## Crystals of space group P4/mmm, calculated maximum atomic spin moments

Below are maximum atomic spin moments for 7 crystals of space group P4/mmm. These are calculated values, obtained with PBEsol in SIESTA. The mean atomic mass is not a calculated result. It follows from the formula.

| crystal | max. spin moment of an atom (μB) | mean atomic mass (u) |
|---|---|---|
| Sc2GaCo | 0.573 | 54.64 |
| Sc2AlCo | 0.578 | 43.96 |
| Mn2CoPt | 1.582 | 90.97 |
| Sc2InCo | 0.658 | 65.92 |
| Mn6ZnAgN2 | 3.229 | 53.09 |
| Cs2FeAgCl6 | 3.769 | 64.22 |
| AgRh | 0.563 | 105.39 |

In this table the maximum atomic spin moment and the mean atomic mass show no clear relation. Sc2GaCo and AgRh have nearly the same maximum atomic spin moment, 0.573 μB and 0.563 μB. Their mean atomic masses differ clearly: 54.64 u against 105.39 u. Consider Sc2AlCo 0.578 μB, Sc2GaCo 0.573 μB, Sc2InCo 0.658 μB. Only one element differs, moving down a group, but the maximum atomic spin moment goes up and down. Mean maximum atomic spin moment: 0.603 μB for the 3 crystals that contain scandium, 2.286 μB for the rest.